The following table reports calculated minimum direct gaps for 8 crystals of two elements. The calculations were made with LDA, and GPAW 26.7.0 was used throughout. These calculations start from structures that had been relaxed with r2SCAN. Unlike the other columns, the mean atomic mass requires no calculation, being fixed by the formula.

| crystal | structure | minimum direct gap (eV) | mean atomic mass (u) |
|---|---|---|---|
| Li3P | P6_3/mmc | 2.27 | 12.9 |
| AlP | zinc blende | 3.03 | 29.0 |
| OsP2 | Pnnm | 1.02 | 84.1 |
| Ga4Cl7 | R-3m | 2.94 | 47.9 |
| GaP | zinc blende | 1.68 | 50.3 |
| Si9Sn | I-4 | 1.11 | 37.1 |
| BP | zinc blende | 3.44 | 20.9 |
| CdTe | zinc blende | 0.45 | 120.0 |

The largest minimum direct gap in the table belongs to BP (3.44 eV). The smallest is that of CdTe (0.45 eV). As a rule, the minimum direct gap and the mean atomic mass move in opposite directions in this table, although individual crystals may depart from this. The tendency does not hold for AlP and Li3P. With a minimum direct gap of 3.03 eV, AlP lies above Li3P at 2.27 eV, yet the mean atomic mass of AlP is higher, with 29.0 u against 12.9 u. In the series BP 3.44 eV, AlP 3.03 eV, GaP 1.68 eV, only one element changes, descending one group of the periodic table, and the minimum direct gap decreases at each step.